**Calculated elastic constant C44, transverse speed of sound, elastic constant C13 and elastic constant C12 of crystals that contain tellurium**

Listed below are 9 crystals that contain tellurium, each with its elastic constant C44, transverse speed of sound, elastic constant C13 and elastic constant C12, all calculated with SevenNet-l3i5+D3(BJ) as implemented in SevenNet.

```
crystal,structure,C44 (GPa),transverse speed of sound (km/s),C13 (GPa),C12 (GPa)
Zn5TeSe2S2,I-4m2,32,2.1,59,40
Sc2Te3,R-3m,19,1.8,19,13
Sb2Te3,R-3m,26,1.6,32,26
Zn3HgTe4,P3m1,13,1.5,30,39
BeCd3Te2Se2,P3m1,11,1.5,34,40
MgZn2Cd3Te6,P3m1,11,1.5,28,36
ZnHgTeSe,R3m,11,1.4,32,39
CdTe,wurtzite,9,1.3,30,36
AgInTe2,I-42d,13,1.3,35,35
```

Crystals with a higher transverse speed of sound tend, on the whole, to have a higher elastic constant C44 as well. BeCd3Te2Se2 departs from this trend. Its transverse speed of sound is higher than that of AgInTe2 (1.5 km/s against 1.3 km/s), yet its elastic constant C44 is lower (11 GPa against 13 GPa).